Calculated values of the minimum direct gaps are reported for 8 crystals that contain tin. VASP was used throughout, with r2SCAN as the method. The crystal structures had been relaxed beforehand with PBE. The mean atomic mass is included for reference and is derived from the chemical formula rather than from the calculations.

| crystal | structure | mean atomic mass (u) | minimum direct gap (eV) |
|---|---|---|---|
| BaTi2SnO6 | Pmm2 | 44.78 | 2.5 |
| Si4Sn | Cm | 46.21 | 0.7 |
| BaSnO3 | Imma | 60.81 | 1.0 |
| Sn2SeS3 | Ima2 | 68.76 | 1.1 |
| SrTi2SnO6 | P4/mmm | 39.81 | 1.9 |
| VAlSn2O8 | I-4 | 36.94 | 1.8 |
| Ge2SnN4 | P2_1/m | 45.71 | 1.3 |
| SiGe2SnO8 | Pmmm | 35.00 | 1.8 |

In most cases, the minimum direct gap is smaller where the mean atomic mass is higher. Contrary to this tendency, BaTi2SnO6 has a higher mean atomic mass than SiGe2SnO8 (44.78 u against 35.00 u), while its minimum direct gap is larger (2.5 eV against 1.8 eV). A mean minimum direct gap of 1.8 eV is obtained for the 5 crystals that contain oxygen, and one of 1.0 eV for the remaining crystals.